Below are the ionisation energy and band gap of 8 films that contain gallium. The values come from MS2 calculations done in VASP, not from measurement. The crystal structures were relaxed beforehand with PBEsol, a different method from the one used for these values.

```
crystal             crystal structure   film  ionisation energy (eV)  band gap (eV)
Al2GaIn3As3P3(010)                 Cm  6.1 Å                     5.4           0.63
GaInSb2(11-20)                    R3m  8.9 Å                     4.7           0.73
AlGaInP3(11-20)                  P3m1  5.9 Å                     5.7           0.75
Al2GaP2N(11-20)                  P3m1  5.5 Å                     5.5           0.89
MgAlGaO4(11-20)                   R3m  6.3 Å                     6.3           2.88
AlGaO3(11-20)                     R-3  9.8 Å                     7.2           2.59
AlGa4AsP4(100)                   Imm2  3.9 Å                     5.7           1.99
AlGaPN(11-20)                    P3m1  6.9 Å                     5.4           1.88
```

In most cases, the crystal with the higher ionisation energy also has the larger band gap. Against the tendency, the band gap of AlGaInP3(11-20) is smaller than that of AlGaPN(11-20) (0.75 eV against 1.88 eV), even though AlGaInP3(11-20) has the higher ionisation energy (5.7 eV against 5.4 eV). Al2GaP2N(11-20) and AlGaPN(11-20) have nearly the same ionisation energy (5.5 eV and 5.4 eV), but clearly different band gap: 0.89 eV against 1.88 eV. The mean ionisation energy is 5.3 eV among the 3 crystals that contain indium and 6.0 eV among all others.